Results for films that contain gallium: surface energy, band gap and electron affinity

Calculations with PBE in VASP 6.6.1 have given us the surface energy, band gap and electron affinity of 12 films that contain gallium, which are set out in the table below.

```json
[
  {"crystal": "Al5GaN6(10-10)", "crystal structure": "P31m", "film": "14.1 Å", "surface energy (J/m²)": 2.20, "band gap (eV)": 2.885, "electron affinity (eV)": 2.956},
  {"crystal": "CsGaS2(001)", "crystal structure": "C2/c", "film": "11.0 Å", "surface energy (J/m²)": 0.34, "band gap (eV)": 2.642, "electron affinity (eV)": 2.586},
  {"crystal": "ScGaO3(100)", "crystal structure": "Pnma", "film": "10.8 Å", "surface energy (J/m²)": 1.30, "band gap (eV)": 2.561, "electron affinity (eV)": 3.757},
  {"crystal": "Al2GaAs3(100)", "crystal structure": "Imm2", "film": "4.1 Å", "surface energy (J/m²)": 0.53, "band gap (eV)": 1.822, "electron affinity (eV)": 3.672},
  {"crystal": "GaAlSb2(11-20)", "crystal structure": "P3m1", "film": "4.4 Å", "surface energy (J/m²)": 0.39, "band gap (eV)": 1.433, "electron affinity (eV)": 3.771},
  {"crystal": "GaN(110)", "crystal structure": "zinc blende", "film": "11.3 Å", "surface energy (J/m²)": 1.71, "band gap (eV)": 1.414, "electron affinity (eV)": 4.321},
  {"crystal": "AlGa2P3(100)", "crystal structure": "Cmc2_1", "film": "5.8 Å", "surface energy (J/m²)": 0.69, "band gap (eV)": 1.211, "electron affinity (eV)": 4.481},
  {"crystal": "Ga3SbAs2(100)", "crystal structure": "I-4m2", "film": "4.2 Å", "surface energy (J/m²)": 0.40, "band gap (eV)": 0.947, "electron affinity (eV)": 3.935},
  {"crystal": "GaInN2(110)", "crystal structure": "I-42d", "film": "6.8 Å", "surface energy (J/m²)": 1.42, "band gap (eV)": 0.800, "electron affinity (eV)": 4.582},
  {"crystal": "Ga3BiAs2(100)", "crystal structure": "I-4m2", "film": "4.2 Å", "surface energy (J/m²)": 0.34, "band gap (eV)": 0.567, "electron affinity (eV)": 3.821},
  {"crystal": "Ga2BiSb(11-20)", "crystal structure": "R3m", "film": "8.9 Å", "surface energy (J/m²)": 0.36, "band gap (eV)": 0.277, "electron affinity (eV)": 3.988},
  {"crystal": "GaInSb2(11-20)", "crystal structure": "R3m", "film": "6.8 Å", "surface energy (J/m²)": 0.39, "band gap (eV)": 0.179, "electron affinity (eV)": 4.436}
]
```

Of all the entries, GaInN2(110) shows the largest electron affinity, namely 4.582 eV, and CsGaS2(001) the smallest, namely 2.586 eV. There is a general tendency for the band gap to be smaller where the electron affinity is larger, even if not every crystal follows it. The comparison between GaN(110) and Ga3BiAs2(100) runs the other way. Although the electron affinity of GaN(110) is larger, at 4.321 eV against 3.821 eV, its band gap is larger, at 1.414 eV against 0.567 eV. ScGaO3(100) and GaAlSb2(11-20) have almost the same electron affinity (3.757 eV and 3.771 eV), yet their band gap differs clearly, at 2.561 eV and 1.433 eV.